## Calculated band gaps of crystals that contain arsenic

For 16 crystals that contain arsenic we ran B3LYP calculations in VASP. The table shows the resulting band gaps. The crystal structures had been relaxed with r2SCAN before these calculations. Unlike the other columns, the mean atomic mass is taken from the formula and not from the calculations.

| crystal | band gap (eV) | mean atomic mass (u) |
|---|---|---|
| In3As2P (Imm2) | 0.9 | 87.5 |
| In6SbAsP4 (C222) | 1.0 | 84.1 |
| Ga2SbAs (P-4m2) | 0.9 | 84.0 |
| In2AsP (Cm) | 1.0 | 83.9 |
| Ga4SbAs3 (Cm) | 0.8 | 78.2 |
| AlIn5As3P3 (Cm) | 1.4 | 76.6 |
| Ga2In4As3P3 (Cm) | 1.0 | 76.4 |
| Al2In4As3P3 (Cm) | 1.7 | 69.2 |
| Ga5SbAsP3 (R3m) | 0.8 | 63.8 |
| AlGa3InAsP4 (Cm) | 2.6 | 55.0 |
| Al7Sb2As2P3 (R3m) | 1.6 | 48.2 |
| Al6SbAs3P2 (Cm) | 2.2 | 47.5 |
| Al5InAs3P3 (Cm) | 2.8 | 47.3 |
| Al6SbAsP4 (C222) | 2.4 | 40.2 |
| Al2AsP (Cm) | 2.7 | 40.0 |
| Sc2AsPO8 (I-4m2) | 6.5 | 27.0 |

On the whole, a higher mean atomic mass goes with a smaller band gap in this table. Expect some exceptions. The tendency does not hold for In6SbAsP4 and Ga5SbAsP3. The mean atomic mass of In6SbAsP4 is 84.1 u and that of Ga5SbAsP3 is 63.8 u, but the band gap of In6SbAsP4 (1.0 eV) is larger than that of Ga5SbAsP3 (0.8 eV).